### Calculated mean nearest-neighbour distance, work function and density of states near the Fermi level for films with (10-10) faces that contain tungsten

The table below lists the mean nearest-neighbour distance, work function and density of states near the Fermi level of 7 films with (10-10) faces that contain tungsten, calculated with r2SCAN in the unnamed plane-wave code.

```
crystal        crystal structure                   film  mean nearest-neighbour distance (Å)  work function (eV)  DOS within 0.2 eV of the Fermi level (states/eV per atom)
WB3(10-10)                  R-3m                  7.5 Å                                 1.82                 5.5                                                      0.289
WC(10-10)               wurtzite                 10.8 Å                                 1.99                 4.3                                                      0.309
WMoN2(10-10)               P-3m1                  9.8 Å                                 2.11                 4.3                                                      0.365
CoRe2W(10-10)                  –  9 Å, W at the surface                                 2.59                 4.5                                                      1.122
W2Mo(10-10)            CdI2 type                 15.4 Å                                 2.65                 4.3                                                      0.544
Al5W(10-10)               P6_322                  8.5 Å                                 2.65                 4.2                                                      0.455
Ir3W(10-10)             P6_3/mmc                  9.5 Å                                 2.66                 5.1                                                      0.567
```

- The lowest density of states near the Fermi level belongs to WB3(10-10), at 0.289 states/eV per atom. The highest belongs to CoRe2W(10-10), at 1.122 states/eV per atom.
- Looking down the columns, the crystals with the higher density of states near the Fermi level usually also have the larger mean nearest-neighbour distance.
- This does not hold for CoRe2W(10-10) and W2Mo(10-10). Although CoRe2W(10-10) has a higher density of states near the Fermi level, 1.122 states/eV per atom against 0.544 states/eV per atom, its mean nearest-neighbour distance of 2.59 Å is smaller than the 2.65 Å of W2Mo(10-10).